Listed below are the lattice parameter a and formation energy of 10 crystals of space group Pm, as calculated using r2SCAN+D3(BJ) and the GPAW code. Only the mean atomic mass is taken directly from the formula rather than from the calculations.

| crystal | a (Å) | formation energy (eV/atom) | mean atomic mass (u) |
|---|---|---|---|
| ScTaS6 | 5.057 | -1.24 | 52.3 |
| TaNbW2Se4S4 | 5.745 | -0.96 | 90.5 |
| Nb2W2TeSe2S5 | 5.729 | -0.94 | 83.3 |
| HfPtTeSe3 | 6.116 | -0.85 | 123.0 |
| TaNbW2Se7S | 5.820 | -0.82 | 102.2 |
| Ti2Te5Se | 5.730 | -0.64 | 101.6 |
| Mo2Te3Se | 6.232 | -0.38 | 108.9 |
| W4Te5Se3 | 6.123 | -0.25 | 134.2 |
| ReWMo2P4I4 | 6.168 | -0.02 | 99.5 |
| WAsI | 6.238 | 0.16 | 128.6 |

Crystals with a higher formation energy tend to have a larger lattice parameter a as well. One departure from the trend involves Ti2Te5Se and HfPtTeSe3: Ti2Te5Se has the higher formation energy of the two (-0.64 eV/atom versus -0.85 eV/atom) but the smaller lattice parameter a (5.730 Å versus 6.116 Å).